All values in the table come from PBE+D3(BJ) calculations in GPAW 26.7.0, and they cover the ionisation energy and electron affinity of 14 films with (100) faces. All structures had been relaxed beforehand with PBEsol.

```
crystal,crystal structure,film,ionisation energy (eV),electron affinity (eV)
Mg10Zn3Sn2O15(100),–,"13 Å, Sn at the surface",5.154,4.2
In2CuAgS4(100),I-4,14.0 Å,4.982,4.1
Al5AsP4(100),I-4,17.4 Å,5.156,4.6
Cu2GeSe3(100),Imm2,4.0 Å,4.703,4.2
SiGeO4(100),Cmmm,9.1 Å,7.669,5.3
In2Te5(100),I4/m,12.0 Å,5.083,4.2
GaIn2P3(100),I-4m2,8.1 Å,5.196,4.0
Ga2O3(100),C2/m,11.9 Å,7.157,5.0
Ga2InAs2P(100),I-4m2,6.1 Å,4.791,4.7
AlGa2Sb3(100),Imm2,8.7 Å,4.632,4.0
GeSnO4(100),P-42_1m,6.9 Å,7.804,6.1
Sb2PClO(100),P4/nmm,3.9 Å,4.667,3.9
SnO2(100),rutile,7.2 Å,7.760,6.2
Li3AlGa2O6(100),C2/m,12.6 Å,5.103,5.1
```

Where the ionisation energy is higher, the electron affinity tends to be larger too. GaIn2P3(100) and Ga2InAs2P(100) go the other way. The ionisation energy is 5.196 eV for GaIn2P3(100) and 4.791 eV for Ga2InAs2P(100), so higher for GaIn2P3(100), but the electron affinity of GaIn2P3(100) is smaller, 4.0 eV against 4.7 eV.